## Computed work function and density of states near the Fermi level for films that contain germanium

For 8 films that contain germanium, the work function and density of states near the Fermi level have been calculated with MS2, using GPAW. The results are collected in the table below. Structural relaxation had been carried out in advance with PBE, and the resulting geometries were used as given.

```
crystal        crystal structure                    film  work function (eV)  DOS within 0.2 eV of the Fermi level (states/eV per atom)
TiGe2(100)                  Fddd                   6.3 Å                4.08                                                        0.8
CoPtSiGe(100)               P2_1                   4.8 Å                4.81                                                        0.8
HfVGe(001)                     –  7 Å, Ge at the surface                3.26                                                        0.7
WGe2(001)                 I4/mmm                  16.6 Å                4.66                                                        0.6
W2Si3Ge(010)                Amm2                   9.2 Å                4.43                                                        0.5
ZrPtGe2(100)              Pmn2_1                   8.2 Å                4.16                                                        0.5
NiPdGe2(100)              Pmn2_1                   7.1 Å                4.60                                                        0.5
NaAlGe(100)               P4/nmm                  10.5 Å                3.53                                                        0.2
```

The values of density of states near the Fermi level and work function do not appear to be related in any systematic way here.